All values in this table were calculated with r2SCAN+rVV10, using VASP. It covers the Fermi velocity, density of states near the Fermi level and lattice parameter a of 12 crystals with the rock-salt structure.

| crystal | mean Fermi velocity (×10⁵ m/s) | DOS within 0.2 eV of the Fermi level (states/eV per atom) | a (Å) |
|---|---|---|---|
| VN | 4.4 | 0.810 | 4.1036 |
| VO | 4.2 | 1.155 | 4.1643 |
| TiN | 7.4 | 0.404 | 4.2319 |
| HS | 9.1 | 0.444 | 4.2494 |
| MoN | 6.2 | 0.824 | 4.3197 |
| TaN | 10.2 | 0.396 | 4.3985 |
| HfN | 11.3 | 0.292 | 4.5049 |
| ZrN | 10.5 | 0.322 | 4.5807 |
| ScS | 7.6 | 0.511 | 5.2024 |
| ZrS | 8.0 | 0.640 | 5.2126 |
| ScSe | 6.7 | 0.596 | 5.4515 |
| HgS | 5.3 | 0.431 | 5.5024 |

A higher Fermi velocity mostly went together with a lower density of states near the Fermi level. ZrS and HgS went against this trend. ZrS had the higher Fermi velocity of the two (8.0 ×10⁵ m/s against 5.3 ×10⁵ m/s), yet its density of states near the Fermi level was higher: 0.640 states/eV per atom against 0.431 states/eV per atom.

The tendency also failed for HS compared with TiN. The Fermi velocity was higher for HS, at 9.1 ×10⁵ m/s against 7.4 ×10⁵ m/s for TiN, and yet the density of states near the Fermi level of HS, at 0.444 states/eV per atom, was higher than the 0.404 states/eV per atom of TiN. The density of states near the Fermi level ranged from 0.292 states/eV per atom for HfN to 1.155 states/eV per atom for VO.